## A survey of mean nearest-neighbour distance, density and Drude plasma energy in crystals of space group I4/mmm

The following table gathers calculated values of the mean nearest-neighbour distance, density and Drude plasma energy for 16 crystals of space group I4/mmm. All of them come from PBEsol calculations carried out in the unnamed plane-wave code.

| crystal | mean nearest-neighbour distance (Å) | density (g/cm³) | Drude plasma energy (eV) |
|---|---|---|---|
| NbNi2Si2 | 2.3375 | 6.988 | 3.62 |
| HfNi2Si2 | 2.3654 | 8.832 | 5.38 |
| ZrNi2Si2 | 2.3729 | 6.557 | 5.25 |
| Al4CuMo | 2.5731 | 4.267 | 4.28 |
| Al4CuW | 2.5802 | 5.627 | 4.41 |
| V2Mo | 2.6065 | 8.028 | 7.24 |
| AlCuPd2 | 2.6112 | 9.396 | 6.94 |
| TiAl4Cu | 2.6205 | 3.332 | 4.08 |
| AlCuPt2 | 2.6315 | 14.650 | 6.81 |
| Ti2Mo | 2.6716 | 6.673 | 5.11 |
| Nb2Mo | 2.7584 | 9.351 | 7.80 |
| Au2Pd | 2.7749 | 17.028 | 6.74 |
| Au2Sn | 2.8065 | 14.637 | 7.29 |
| AgAu2 | 2.8123 | 16.357 | 8.38 |
| InAu2 | 2.8172 | 15.012 | 8.20 |
| Hf2Mo | 2.8174 | 13.112 | 5.34 |

In this set, no crystal exceeds AgAu2 in Drude plasma energy (8.38 eV), and none falls below NbNi2Si2 (3.62 eV). There is a general tendency for the Drude plasma energy to be higher where the density is higher. A counterexample is provided by Au2Pd and Nb2Mo. With a density of 17.028 g/cm³, Au2Pd lies above Nb2Mo at 9.351 g/cm³, but its Drude plasma energy, at 6.74 eV, is lower than the 7.80 eV found for Nb2Mo.